### Computed Fermi velocity and density of states near the Fermi level of crystals of space group P-6m2

Calculations with PBEsol in SIESTA supplied the Fermi velocity and density of states near the Fermi level shown here for 6 crystals of space group P-6m2. Prior to these calculations, r2SCAN was used to relax the structures. Only the formula is needed for the mean atomic mass, so it is not a result of the calculations.

| crystal | mean Fermi velocity (×10⁵ m/s) | DOS within 0.2 eV of the Fermi level (states/eV per atom) | mean atomic mass (u) |
|---|---|---|---|
| Cu2AuSn | 9.64 | 0.419 | 110.69 |
| Cu2AgSn | 9.60 | 0.404 | 88.42 |
| Cu2PdSn | 7.57 | 0.450 | 88.06 |
| NiCu2Sn | 5.53 | 0.613 | 76.12 |
| HfTaN2 | 5.00 | 0.318 | 96.86 |
| CoCu2Sn | 2.03 | 1.416 | 76.18 |

Among all entries, CoCu2Sn shows the highest density of states near the Fermi level (1.416 states/eV per atom) and HfTaN2 the lowest (0.318 states/eV per atom). Crystals with a higher mean atomic mass mostly have a lower density of states near the Fermi level, though there are exceptions. Consider Cu2AuSn and Cu2AgSn. Although the mean atomic mass of Cu2AuSn is higher (110.69 u against 88.42 u), its density of states near the Fermi level is higher: 0.419 states/eV per atom against 0.404 states/eV per atom. Similar mean atomic mass need not mean similar density of states near the Fermi level: NiCu2Sn (76.12 u, 0.613 states/eV per atom) and CoCu2Sn (76.18 u, 1.416 states/eV per atom) show this.